## Table of density of states near the Fermi level, formation energy and shear modulus for crystals of two elements

I calculated the density of states near the Fermi level, formation energy and shear modulus of 12 crystals of two elements with r2SCAN, using the unnamed code, and the table lists the results.

```
crystal     structure  DOS within 0.2 eV of the Fermi level (states/eV per atom)  formation energy (eV/atom)  shear modulus (GPa)
YS          rock salt                                                        0.4                      −2.305                 47.7
HfN         rock salt                                                        0.3                      −1.880                173.8
HfN       zinc blende                                                        0.3                      −1.634                 92.7
PtSn        NiAs type                                                        0.3                      −0.608                 48.6
AlP         NiAs type                                                        0.1                      −0.438                 55.5
PtSb        NiAs type                                                        0.4                      −0.427                 33.7
CoSi2        fluorite                                                        0.3                      −0.410                 78.2
Al2Co    antifluorite                                                        0.6                      −0.199                 55.3
NbMo        CsCl type                                                        0.6                      −0.135                 78.3
AuSn        NiAs type                                                        0.3                      −0.131                 22.7
CoGe2        fluorite                                                        0.4                      −0.018                 39.9
WMo         CsCl type                                                        0.5                      −0.008                145.4
```

The formation energy does not follow the shear modulus in any clear way here. YS and PtSn have nearly the same shear modulus, 47.7 GPa and 48.6 GPa, but clearly different formation energies: −2.305 eV/atom and −0.608 eV/atom.